## Results of a calculation of bulk modulus, volume per atom and shear modulus for crystals of two elements

The following table gives calculated values of bulk modulus, volume per atom and shear modulus for 15 crystals of two elements. The calculations were carried out in SIESTA at the WC level. The column giving the mean atomic mass is determined by the formula of each crystal rather than by the calculations.

| crystal | mean atomic mass (u) | bulk modulus (GPa) | volume per atom (Å³) | shear modulus (GPa) |
|---|---|---|---|---|
| FeSi (CsCl type) | 42.0 | 251.33 | 10.3 | 123.4 |
| VMn (CsCl type) | 52.9 | 271.65 | 11.5 | 131.1 |
| GeO2 (P3_121) | 34.9 | 41.56 | 13.3 | 20.0 |
| HfC (zinc blende) | 95.3 | 168.78 | 15.6 | 23.0 |
| WMo (CsCl type) | 139.9 | 308.38 | 15.7 | 144.5 |
| In2S3 (R-3c) | 65.2 | 77.87 | 22.4 | 23.8 |
| AuSn (NiAs type) | 157.8 | 85.95 | 23.0 | 17.1 |
| InP (zinc blende) | 72.9 | 66.08 | 25.9 | 31.7 |
| CuI (zinc blende) | 95.2 | 53.03 | 26.3 | 12.7 |
| HgTe (rock salt) | 164.1 | 76.11 | 26.4 | 24.0 |
| ZnTe (zinc blende) | 96.5 | 53.35 | 28.8 | 22.7 |
| MgTe (wurtzite) | 76.0 | 37.23 | 33.6 | 10.8 |
| CdTe (zinc blende) | 120.0 | 44.95 | 34.4 | 13.1 |
| InSb (wurtzite) | 118.3 | 43.14 | 35.2 | 19.7 |
| CsBr (CsCl type) | 106.4 | 17.19 | 37.6 | 10.6 |

Crystals with a higher bulk modulus tend to have a higher shear modulus as well, although the trend is not strict. One pair that departs from this trend is HfC and InP. Although the bulk modulus of HfC is higher (168.78 GPa compared with 66.08 GPa), its shear modulus of 23.0 GPa is lower than the 31.7 GPa found for InP. Another exception is found when AuSn is compared with ZnTe. With 85.95 GPa against 53.35 GPa, AuSn has the higher bulk modulus of the two, yet its shear modulus is lower, namely 17.1 GPa as opposed to 22.7 GPa for ZnTe.